For 7 crystals that contain phosphorus, the lattice thermal conductivity at 300 K, volume per atom and density were determined by calculation. The method was PET-MAD-S 1.6 and the code was UPET 0.3.1. Unlike the other columns, the mean atomic mass is determined by the formula and not by calculation.

| crystal | structure | lattice thermal conductivity at 300 K (W/(m K)) | mean atomic mass (u) | volume per atom (Å³) | density (g/cm³) |
|---|---|---|---|---|---|
| Al2BSbP2 | P3m1 | 62.0 | 41.41 | 19.852 | 3.464 |
| Al6SbAs3P2 | P3m1 | 32.6 | 47.53 | 23.128 | 3.413 |
| Ga6SbAs3P2 | P3m1 | 21.0 | 68.90 | 22.895 | 4.997 |
| AlInSbP | Pmm2 | 19.3 | 73.63 | 27.227 | 4.491 |
| GaIn5SbP5 | Pmm2 | 13.6 | 76.70 | 26.094 | 4.881 |
| GaInSbP | P3m1 | 8.4 | 84.32 | 27.364 | 5.117 |
| In6SbAs3P2 | P3m1 | 11.4 | 91.45 | 28.476 | 5.333 |

Values of the lattice thermal conductivity at 300 K range from 8.4 W/(m K) for GaInSbP to 62.0 W/(m K) for Al2BSbP2. A higher mean atomic mass is, for the most part, accompanied by a lower lattice thermal conductivity at 300 K. Comparing In6SbAs3P2 with GaInSbP illustrates a departure from the trend. With a mean atomic mass of 91.45 u against 84.32 u, In6SbAs3P2 might be expected to follow the pattern, yet its lattice thermal conductivity at 300 K of 11.4 W/(m K) is higher than the 8.4 W/(m K) found for GaInSbP. Averaged over the 4 crystals that contain indium, the lattice thermal conductivity at 300 K is 13.2 W/(m K). For the other crystals the mean is 38.5 W/(m K). Along the series Al6SbAs3P2 32.6 W/(m K), Ga6SbAs3P2 21.0 W/(m K), In6SbAs3P2 11.4 W/(m K), in which a single element is replaced by the one below it in its group, the lattice thermal conductivity at 300 K decreases at every step.